The table lists band gap, density and Poisson's ratio for 11 crystals that contain oxygen, calculated with r2SCAN in the unnamed plane-wave code.

```
crystal    structure  band gap (eV)  density (g/cm³)  Poisson's ratio
CdSnO3           R3c            1.5            7.481           0.3029
Ce3ZrO8        Pm-3m            2.2            6.929           0.3214
ZrGe2SnO8        P-1            3.4            6.689           0.2756
CaWO4         I4_1/a            4.6            6.135           0.3027
CdTiO3           R3c            3.1            6.117           0.3049
CrReO4         P-43m            0.2            5.991           0.4190
AlGaCu2O4       R-3m            1.7            5.749           0.3156
ScAl2InO6         R3            4.2            5.157           0.2641
Mg2SnO4         Pbam            3.7            4.947           0.2490
Ge2SnO6           C2            3.3            4.515           0.2818
GeO2          P3_221            4.2            4.262           0.2305
```

- A higher Poisson's ratio mostly goes with a smaller band gap in this table.
- Compared with Mg2SnO4, CaWO4 has a higher Poisson's ratio (0.3027 against 0.2490) but a larger band gap (4.6 eV against 3.7 eV), contrary to the tendency.
- A second exception is Ce3ZrO8 against CdSnO3: the Poisson's ratio of Ce3ZrO8 is higher (0.3214 against 0.3029), yet its band gap is larger (2.2 eV against 1.5 eV).